The bulk modulus, density and transverse speed of sound of 14 crystals of two elements were obtained from PBEsol calculations run in the unnamed plane-wave code, and the results are tabulated here. The column of mean atomic mass was derived from the formulas alone.

```
crystal   structure  bulk modulus (GPa)  density (g/cm³)  mean atomic mass (u)  transverse speed of sound (km/s)
Mg3Al    Cu3Au type               45.89             2.01                    25                             3.522
TiO2           C2/c               27.93             2.70                    27                             1.830
Ba3Sr         Fm-3m                9.97             3.68                   125                             1.291
MgTe      NiAs type               49.92             4.89                    76                             2.181
FeP2           Pnnm              201.24             5.31                    39                             5.607
NbO2       fluorite              285.77             6.86                    42                             3.093
Cu2Si         P-62m              154.66             7.19                    52                             2.224
RuSi          P2_13              229.82             8.32                    65                             3.647
Mo5B6          Cmmm              328.12             8.45                    50                             4.917
Ga2Au     CdI2 type               81.35            10.76                   112                             1.569
W3Si4        I4/mmm              245.67            11.52                    95                             4.055
In2Ir        P4/mmm              112.92            11.68                   141                             2.007
Ta6C5          C2/m              289.03            14.66                   104                             3.574
CoPt7         Fm-3m              276.84            20.25                   178                             2.102
```

The calculated bulk modulus was highest for Mo5B6 (328.12 GPa) and lowest for Ba3Sr (9.97 GPa). Where the bulk modulus was higher, the density was usually higher too. NbO2 and In2Ir went against this. With a bulk modulus of 285.77 GPa, NbO2 exceeded In2Ir, at 112.92 GPa, yet the density of NbO2 was 6.86 g/cm³ and thus lower than the 11.68 g/cm³ of In2Ir. For NbO2 the bulk modulus was 285.77 GPa and the density 6.86 g/cm³. For Ta6C5 the bulk modulus was almost the same, 289.03 GPa, while the density was clearly different, 14.66 g/cm³.